**Results for crystals of three elements: formation energy, density and mean nearest-neighbour distance**

The table lists the formation energy, density and mean nearest-neighbour distance of 7 crystals of three elements, calculated with PBEsol in VASP.

```
crystal           formation energy (eV/atom)  density (g/cm³)  mean nearest-neighbour distance (Å)
VWO5 (I4mm)                            −2.15              4.5                                 1.81
Hf3SnO8 (P-1)                          −3.15              7.8                                 2.04
Hf3CN (R32)                            −1.19             13.4                                 2.24
VNiSi4 (R-3m)                          −0.30              4.4                                 2.34
Ta5SiB2 (I4/mcm)                       −0.71             14.4                                 2.35
Al2RhRu (P2/m)                         −0.89              8.2                                 2.55
Mg2SnTe3 (Immm)                        −0.63              5.5                                 2.98
```

With 2.98 Å, Mg2SnTe3 has the largest mean nearest-neighbour distance of all, while the mean nearest-neighbour distance of VWO5, 1.81 Å, is the smallest in the table. The mean nearest-neighbour distance and the formation energy mostly rise together: crystals with a larger mean nearest-neighbour distance usually show a higher formation energy. Al2RhRu and VNiSi4 depart from this pattern. The mean nearest-neighbour distance is larger for Al2RhRu (2.55 Å) than for VNiSi4 (2.34 Å), yet the formation energy of Al2RhRu, at −0.89 eV/atom, is lower than the −0.30 eV/atom found for VNiSi4.